## Germanium vacancies: computed outward shift of the neighbours, defect formation energy and maximum shift of a host atom

Below you will find outward shift of the neighbours, defect formation energy and maximum shift of a host atom of 17 germanium vacancies. The numbers come from MACE-MPA-0 calculations run in MACE 0.3.16.

| crystal | crystal structure | defect | mean outward shift of neighbours (Å) | defect formation energy (eV) | max. shift of a host atom (Å) |
|---|---|---|---|---|---|
| Ge9Sn | R3m | Ge vacancy (site 3 of 9), cell of 29 atoms | -0.414 | 0.540 | 0.472 |
| SiGeSn | P3m1 | Ge vacancy (next to 1 Ge and 3 Sn), cell of 35 atoms | -0.433 | 0.795 | 0.485 |
| Si3Ge5Sn2 | R3m | Ge vacancy (site 5 of 5), cell of 29 atoms | -0.534 | 0.980 | 2.248 |
| TaGe2 | P6_222 | Ge vacancy, cell of 26 atoms | -0.059 | 1.127 | 0.256 |
| Si4Ge3C | P-43m | Ge vacancy, cell of 31 atoms | -0.549 | 1.287 | 0.606 |
| MoGe2 | Pnma | Ge vacancy (10-fold site), cell of 23 atoms | -0.004 | 1.792 | 0.160 |
| SiGe7 | Pmm2 | Ge vacancy (site 2 of 5), cell of 31 atoms | -0.367 | 1.819 | 0.367 |
| Si5Ge6Sn | Cm | Ge vacancy (site 4 of 6), cell of 35 atoms | -0.603 | 1.872 | 2.079 |
| Ge11C | P3m1 | Ge vacancy (site 11 of 11), cell of 35 atoms | -0.375 | 1.879 | 0.405 |
| SiGe | Cm | Ge vacancy (site 3 of 4), cell of 31 atoms | -0.621 | 2.098 | 2.183 |
| Si5Ge2 | Cm | Ge vacancy (site 3 of 4), cell of 41 atoms | -0.616 | 2.353 | 2.139 |
| Si5Ge3 | Pm | Ge vacancy (site 5 of 6), cell of 31 atoms | -0.260 | 2.426 | 0.370 |
| Cr3Fe3Ge2 | P-6m2 | Ge vacancy (site 1 of 2), cell of 23 atoms | -0.088 | 2.470 | 0.103 |
| Si2Ge | C2/m | Ge vacancy, cell of 35 atoms | -0.267 | 2.545 | 0.280 |
| Si7Ge3 | Cm | Ge vacancy (site 3 of 3), cell of 29 atoms | -0.286 | 2.603 | 0.309 |
| Si3Ge5 | P3m1 | Ge vacancy (site 5 of 5), cell of 31 atoms | -0.215 | 2.622 | 0.326 |
| GeSnO4 | Pmn2_1 | Ge vacancy, cell of 23 atoms | 0.133 | 10.388 | 0.261 |

Sorting by outward shift of the neighbours mostly sorts by maximum shift of a host atom in reverse: crystals with a larger outward shift of the neighbours generally show a smaller maximum shift of a host atom. The Ge vacancy in GeSnO4 goes against this: its outward shift of the neighbours is larger than that of the Ge vacancy in Cr3Fe3Ge2 (0.133 Å against -0.088 Å), yet its maximum shift of a host atom is larger (0.261 Å against 0.103 Å). Taking the 11 crystals that contain silicon as one group, their mean maximum shift of a host atom is 1.036 Å, while the rest of the table averages 0.276 Å. The largest maximum shift of a host atom in the table belongs to the Ge vacancy in Si3Ge5Sn2, at 2.248 Å, and the smallest to the Ge vacancy in Cr3Fe3Ge2, at 0.103 Å. All defects here are neutral. Energies refer to atoms exchanged with the pure elements.